**The distance to the site's neighbours, substitution energy, change in volume per atom and density of states near the Fermi level of gold-doped crystals**

Here we compare 11 gold-doped crystals by their distance to the site's neighbours, substitution energy, change in volume per atom and density of states near the Fermi level. The values are not measured but calculated, with PBEsol in the unnamed code.

```
crystal    crystal structure                      defect  mean distance to neighbours (Å)  substitution energy (eV)  change in volume (%)  DOS within 0.4 eV of the Fermi level (states/eV per atom)
ThNi2            cubic Laves  Au-doped, cell of 24 atoms                            2.625                      0.12                  2.31                                                        1.0
AgPt3             Cu3Au type  Au-doped, cell of 32 atoms                            2.806                      0.17                  0.41                                                        0.9
Ni9Sn2Sb              P4/mmm  Au-doped, cell of 48 atoms                            2.679                      0.86                  1.41                                                        0.6
PdPtSi2               Pmc2_1  Au-doped, cell of 32 atoms                            2.698                      1.73                  0.80                                                        0.3
CuPt7                  Fm-3m  Au-doped, cell of 32 atoms                            2.765                      0.55                  0.44                                                        1.1
LaGa2PtIr               Cmme  Au-doped, cell of 30 atoms                            2.585                      0.76                  0.54                                                        0.5
Co3NiSi8                Cmmm  Au-doped, cell of 24 atoms                            2.490                      2.36                  4.20                                                        0.2
Pt3Ru2                  R-3m  Au-doped, cell of 35 atoms                            2.790                      0.34                  0.38                                                        1.0
Th3Tl5                  Cmcm  Au-doped, cell of 32 atoms                            3.215                     −0.71                 −0.82                                                        0.6
ZrPd7As2              I4/mmm  Au-doped, cell of 30 atoms                            2.844                      0.67                  0.69                                                        0.5
Ru                       hcp  Au-doped, cell of 36 atoms                            2.715                      1.11                  0.67                                                        0.8
```

As a rule, though not always, the crystals whose distance to the site's neighbours is larger are those whose change in volume per atom is smaller. Compare Au-doped PdPtSi2 with Au-doped LaGa2PtIr. The distance to the site's neighbours of Au-doped PdPtSi2 is 2.698 Å, that of Au-doped LaGa2PtIr 2.585 Å, and yet the change in volume per atom of Au-doped PdPtSi2 (0.80 %) is larger than that of Au-doped LaGa2PtIr (0.54 %).

The comparison of Au-doped ZrPd7As2 with Au-doped CuPt7 provides a further case. For Au-doped ZrPd7As2 the distance to the site's neighbours is 2.844 Å, which is larger than the 2.765 Å found for Au-doped CuPt7, and yet the change in volume per atom of Au-doped ZrPd7As2, at 0.69 %, is larger than that of Au-doped CuPt7, at 0.44 %. Dividing the table into the 3 crystals that contain nickel and those that do not gives mean change in volume per atom values of 2.64 % and 0.39 % respectively. The largest change in volume per atom in the table belongs to Au-doped Co3NiSi8, at 4.20 %, and the smallest to Au-doped Th3Tl5, at −0.82 %.

Defect energies here refer to neutral defects, where atoms are exchanged with the pure elements.